The table lists the Poisson's ratio, band gap, density and elastic constant C44 of 10 crystals that contain germanium, calculated with PBEsol in GPAW 26.7.0.

| crystal | structure | Poisson's ratio | band gap (eV) | density (g/cm³) | C44 (GPa) |
|---|---|---|---|---|---|
| Ti3Ta3SiGe2 | P-62m | 0.287 | 0.0 | 10.0 | 116.20 |
| NiRu2Si2Ge | P4/mmm | 0.340 | 0.0 | 8.7 | 75.85 |
| Si2Ge2SnC | P3m1 | 0.239 | 0.0 | 4.7 | 49.73 |
| SrPdGe3 | I4mm | 0.318 | 0.0 | 6.7 | 39.04 |
| CoGe | CsCl type | 0.405 | 0.0 | 9.1 | 38.49 |
| TiWGe | P-62m | 0.338 | 0.0 | 10.9 | 85.85 |
| HfGeN2 | P4/mmm | 0.320 | 0.0 | 10.0 | 47.61 |
| Si3Ge5 | P-43m | 0.219 | 0.3 | 4.3 | 66.20 |
| Zn2GeSnP4 | I-4 | 0.258 | 1.0 | 4.4 | 58.68 |
| Ge3C5 | P-43m | 0.185 | 1.1 | 5.7 | 217.48 |

The highest Poisson's ratio in the table belongs to CoGe (0.405), the lowest to Ge3C5 (0.185). As a tendency, Poisson's ratio and band gap move in opposite directions across these crystals. Zn2GeSnP4 has a higher Poisson's ratio than Si2Ge2SnC (0.258 against 0.239), yet its band gap is larger: 1.0 eV against 0.0 eV.

Calculations like these do not tell whether every listed crystal can be made. Some have never been made and exist only on paper.